Listed here are 9 crystals of three elements together with their density of states near the Fermi level, mean nearest-neighbour distance and density, which were computed with r2SCAN using the unnamed plane-wave code. The mean atomic mass listed in the table is not a result of the calculations but follows directly from the chemical formula.

| crystal | structure | DOS within 0.2 eV of the Fermi level (states/eV per atom) | mean nearest-neighbour distance (Å) | density (g/cm³) | mean atomic mass (u) |
|---|---|---|---|---|---|
| Cr3Co3Ir2 | P-6m2 | 1.019 | 2.4861 | 12.896 | 89.7 |
| Sr2MnO3 | Immm | 0.105 | 2.1373 | 5.237 | 46.4 |
| LiSc2Co | Heusler | 0.628 | 2.7773 | 3.921 | 38.9 |
| ZrTi3Si4 | Pmmm | 0.496 | 2.6872 | 4.713 | 43.4 |
| AlNiAg2 | F-43m | 0.398 | 2.6740 | 8.502 | 75.4 |
| NiPdSi2 | Pmm2 | 0.269 | 2.3547 | 7.176 | 55.3 |
| Zn2CdSb2 | P-3m1 | 0.230 | 2.7958 | 6.704 | 97.3 |
| InCuAg2 | Pmm2 | 0.284 | 2.8194 | 9.667 | 98.5 |
| BaMgIn3 | I-4m2 | 0.310 | 3.0776 | 5.694 | 101.2 |

The density of states near the Fermi level is highest for Cr3Co3Ir2, at 1.019 states/eV per atom, and lowest for Sr2MnO3, at 0.105 states/eV per atom. The mean atomic mass and the density of states near the Fermi level show no clear relation to each other in this table.